Elastic constant C13, Young's modulus and mean nearest-neighbour distance for a set of crystals that contain oxygen

For 9 crystals that contain oxygen, the elastic constant C13, Young's modulus and mean nearest-neighbour distance given here were calculated with MACE-MPA-0, using MACE.

```
crystal    structure  C13 (GPa)  Young's modulus (GPa)  mean nearest-neighbour distance (Å)
TiNbO4       P-42_1m        154                  197.0                                2.012
KLaV2O6       P4/mmm        136                  188.0                                2.104
TaAlO4         I-4m2        127                  190.9                                1.952
Ni2TeO6     P4_2/mnm         95                  166.9                                1.951
MgCd4O5          I-4         89                   63.6                                2.108
LaSc2AlO6        R32         76                  137.2                                1.969
Li2ZrWO6          R3         71                  179.6                                1.979
TaPbAsO6        P312         43                  108.7                                1.973
K2SrC2O6        R-3m         21                   50.6                                1.702
```

With 154 GPa, TiNbO4 shows the highest elastic constant C13 of the set, while K2SrC2O6, with 21 GPa, shows the lowest. The Young's modulus and the elastic constant C13 tend to increase together: where the Young's modulus is higher, the elastic constant C13 is mostly higher too. One departure from this pattern concerns Li2ZrWO6 and MgCd4O5. The Young's modulus of Li2ZrWO6 is higher (179.6 GPa against 63.6 GPa), while its elastic constant C13 is lower (71 GPa against 89 GPa). Whether each of these crystals can actually be synthesized is not shown by such calculations. Some are known only as hypothetical structures.